**The density, minimum direct gap and maximum zone-centre phonon frequency without LO shift of crystals that contain carbon**

The table below lists the density, minimum direct gap and maximum zone-centre phonon frequency without LO shift of 11 crystals that contain carbon, all of which were calculated with optB88-vdW in SIESTA.

```
crystal,structure,density (g/cm³),minimum direct gap (eV),"max. phonon at Γ, no LO shift (cm⁻¹)"
CaC2,C2/m,2.192,2.7,1850
Y3C2Br,P-3m1,5.227,0.3,534
TiSiC2,R3m,3.444,1.4,733
MgCN2,R-3m,2.401,4.6,2080
SiSnC2,R3m,5.175,2.2,782
SrCN2,R-3m,3.052,4.2,1984
BaC2,C2/m,3.845,2.2,1819
TiC2O6,C222,2.666,2.7,1211
SnCN2,R-3m,3.920,1.7,1830
CaCN2,R-3m,2.274,4.3,2012
CdCN2,R-3m,4.657,2.4,1975
```

- Among these crystals, MgCN2 has the largest minimum direct gap, at 4.6 eV, while Y3C2Br has the smallest, at 0.3 eV.
- In most cases, the crystals whose maximum zone-centre phonon frequency without LO shift is higher are also those whose minimum direct gap is larger.
- Against this trend, SnCN2 combines a higher maximum zone-centre phonon frequency without LO shift than TiC2O6 (1830 cm⁻¹ versus 1211 cm⁻¹) with a minimum direct gap that is smaller (1.7 eV versus 2.7 eV).